Table of minimum optical phonon frequency, elastic constant C33 and density for crystals of four elements

Here we collect the minimum optical phonon frequency, elastic constant C33 and density of 10 crystals of four elements. The values come from calculations with PET-OMAD-S, run in UPET.

| crystal | structure | min. optical phonon at Γ (cm⁻¹) | C33 (GPa) | density (g/cm³) |
|---|---|---|---|---|
| Ba2TaInO6 | P4/mmm | -101.0 | 224 | 7.739 |
| ZnCd3HgTe5 | R3m | 18.1 | 73 | 6.237 |
| Mg4PbSe2S3 | I4mm | 22.2 | 64 | 4.342 |
| ZnIn4As4S | R3m | 30.1 | 102 | 5.336 |
| TaGaGeC | R3m | 38.4 | 248 | 8.287 |
| Hf4Ta5VSi6 | P3 | 61.4 | 339 | 11.726 |
| ScAl2Ga3N6 | P3m1 | 70.3 | 328 | 4.708 |
| Li2Mg3As2S | P4/mmm | 78.9 | 98 | 3.149 |
| KNaPdH4 | I-4m2 | 87.1 | 42 | 2.607 |
| TaWMoN3 | P3m1 | 97.6 | 617 | 13.614 |

The elastic constant C33 and the density tend to rise together. A higher elastic constant C33 usually goes with a higher density. ScAl2Ga3N6 and Ba2TaInO6 go against this trend. ScAl2Ga3N6 has the higher elastic constant C33 of the two, 328 GPa against 224 GPa. Yet its density is lower: 4.708 g/cm³ against 7.739 g/cm³. A mean elastic constant C33 of 357 GPa holds for the 4 crystals that contain tantalum. The other crystals have a mean elastic constant C33 of 118 GPa. The lowest elastic constant C33 belongs to KNaPdH4 (42 GPa). The highest belongs to TaWMoN3 (617 GPa).

In the table, a negative frequency stands for an imaginary one. An imaginary frequency means the structure is not stable in this form.